# Distance to the site's neighbours, gap between filled and empty levels, change in volume per atom and maximum atomic spin moment across a set of point defects in crystals that contain gallium

For 11 point defects in crystals that contain gallium, we calculated the distance to the site's neighbours, gap between filled and empty levels, change in volume per atom and maximum atomic spin moment with r2SCAN+rVV10 in the unnamed code, and the results are listed in the table.

| crystal | crystal structure | defect | mean distance to neighbours (Å) | gap between filled and empty levels (eV) | change in volume (%) | max. spin moment of an atom (μB) |
|---|---|---|---|---|---|---|
| NbGaO4 | C2/m | 25% Zn | 2.03 | 0.302 | 0.9 | 0.25 |
| GaSb | zinc blende | Mn-doped, cell of 32 atoms | 2.65 | 0.000 | 0.1 | 4.20 |
| Ga2Te5 | I4/m | Pb-doped, cell of 56 atoms | 2.98 | 0.053 | 1.1 | 0.11 |
| Ga4GeO8 | C2/m | P-doped, cell of 39 atoms | 2.29 | 1.194 | 2.1 | 0.44 |
| ScAlGaInO6 | R3 | Cd-doped, cell of 40 atoms | 2.20 | 0.000 | 3.2 | 0.13 |
| GaBO3 | R-3c | Zn-doped, cell of 40 atoms | 1.77 | 0.000 | 2.8 | 0.19 |
| Ga2O3 | C2/m | 8.33% Ni | 1.97 | 0.683 | -0.7 | 0.87 |
| YGaO3 | Pnma | Cd-doped, cell of 40 atoms | 2.16 | 0.051 | 2.7 | 0.20 |
| GaN | zinc blende | 6.25% Cr | 1.95 | 0.000 | 0.4 | 2.40 |
| GaInO3 | P6_3/mmc | Ni-doped, cell of 40 atoms | 1.91 | 0.000 | -0.4 | 0.79 |
| AlGa2In3N6 | P3m1 | Fe-doped, cell of 36 atoms | 2.01 | 0.385 | 0.2 | 3.59 |

The maximum atomic spin moment runs from 0.11 μB for Pb-doped Ga2Te5 up to 4.20 μB for Mn-doped GaSb. Compare maximum atomic spin moment and change in volume per atom and you find that the larger the maximum atomic spin moment, the smaller the change in volume per atom, in most but not all cases. The tendency does not hold everywhere. Take Mn-doped GaSb and Ga2O3 with 8.33% Ni: Mn-doped GaSb has the larger maximum atomic spin moment, 4.20 μB against 0.87 μB, but its change in volume per atom of 0.1 % is larger than the -0.7 % of Ga2O3 with 8.33% Ni. Among the crystals that contain oxygen, of which there are 7, the maximum atomic spin moment averages 0.41 μB. The rest of the table averages 2.58 μB.